Here are 11 point defects in crystals that contain carbon, each with its change in volume per atom, density of states near the Fermi level and distance to the site's neighbours as calculated using r2SCAN in the unnamed code.

| crystal | crystal structure | defect | change in volume (%) | DOS within 0.4 eV of the Fermi level (states/eV per atom) | mean distance to neighbours (Å) |
|---|---|---|---|---|---|
| Ti8C5 | R-3m | 12.5% Zr | 4.054 | 0.480 | 2.27 |
| ZrHfC2 | R-3m | P-doped, cell of 28 atoms | 2.967 | 0.140 | 2.48 |
| Si3Ge2C | Cm | 25% B | 0.849 | 0.097 | 2.07 |
| TaMoCN | P3m1 | 12.5% O | 0.497 | 0.338 | 2.29 |
| Ta4SiC3 | P6_3/mmc | 16.7% As | 0.196 | 0.329 | 2.64 |
| HfTa3C4 | Pm-3m | O-doped, cell of 32 atoms | 0.182 | 0.295 | 2.37 |
| TiVRuC | P-3m1 | 12.5% Ir | 0.111 | 0.665 | 2.79 |
| ZrTa4C5 | R-3m | N-doped, cell of 40 atoms | -0.276 | 0.280 | 2.29 |
| Ti2CN | R-3m | 25% O | -0.512 | 0.337 | 2.19 |
| Ti2GaC | P6_3/mmc | N-doped, cell of 32 atoms | -0.699 | 0.349 | 2.09 |
| Zr5C3N2 | R-3m | Ti-doped, cell of 30 atoms | -1.302 | 0.230 | 2.27 |

For distance to the site's neighbours, TiVRuC with 12.5% Ir sits at the upper end of the table with 2.79 Å and Si3Ge2C with 25% B at the lower end with 2.07 Å. There is no obvious pattern linking the distance to the site's neighbours to the change in volume per atom in this set. With a distance to the site's neighbours of 2.27 Å, Ti8C5 with 12.5% Zr nearly matches N-doped ZrTa4C5 at 2.29 Å, yet the two part company on change in volume per atom, with 4.054 % and -0.276 %.